**Formation energy, mean nearest-neighbour distance and minimum direct gap for a set of crystals of four elements**

I calculated formation energy, mean nearest-neighbour distance and minimum direct gap for 18 crystals of four elements with PBEsol, using the unnamed code. The results are collected in the table below. I did not calculate the mean atomic mass. It is taken from the formula of each crystal.

```
crystal,structure,formation energy (eV/atom),mean nearest-neighbour distance (Å),minimum direct gap (eV),mean atomic mass (u)
RbCOF3,P2_1/c,-2.0664,1.60,6.4,28.4
Sc2In2BN5,Cm,-0.6741,1.92,0.8,40.0
AlGaInP3,C222_1,-0.3817,2.40,1.5,50.7
Zn4CdSe2S3,R3m,-0.7135,2.36,1.3,62.8
Sc4GaInN6,Pm,-1.3261,2.20,1.0,37.4
RbNaBi2F8,P2/m,-2.5378,2.36,4.5,56.5
MgH2SeO5,C2/c,-1.3920,1.48,3.7,20.6
LiWBiO6,Imma,-1.5804,2.01,1.6,55.1
Zr2AuIrSn2,R3m,-0.7755,2.70,1.4,134.8
Li4TiCO6,C2,-2.2258,1.66,4.2,15.3
ZrHfTi2S8,Pmm2,-1.3273,2.41,0.6,51.8
Li2WPbO6,P4/m,-1.6559,2.02,0.2,50.1
ZnBe2Cd3O6,P1,-1.5749,1.81,0.7,43.1
YScIn2N4,R-3m,-0.8623,2.32,1.9,52.4
Ge4Sn2Te3Se3,Cm,-0.2110,2.73,0.2,95.6
AlGa2InP4,R3m,-0.3754,2.38,0.9,50.6
Al2Ga4As3P3,P3m1,-0.3835,2.39,1.0,54.2
Ti2AlCuO6,R3,-2.6349,1.90,1.1,28.2
```

Of all the crystals, Ge4Sn2Te3Se3 has the highest formation energy, at -0.2110 eV/atom, and Ti2AlCuO6 has the lowest, at -2.6349 eV/atom. In most cases I see a larger mean nearest-neighbour distance go along with a higher formation energy.

MgH2SeO5 and RbNaBi2F8 are an exception. MgH2SeO5 has the higher formation energy (-1.3920 eV/atom against -2.5378 eV/atom). Yet its mean nearest-neighbour distance is smaller, at 1.48 Å against 2.36 Å. I separated the 3 crystals that contain phosphorus from the rest. Their mean formation energy is -0.3802 eV/atom, that of the rest -1.4372 eV/atom.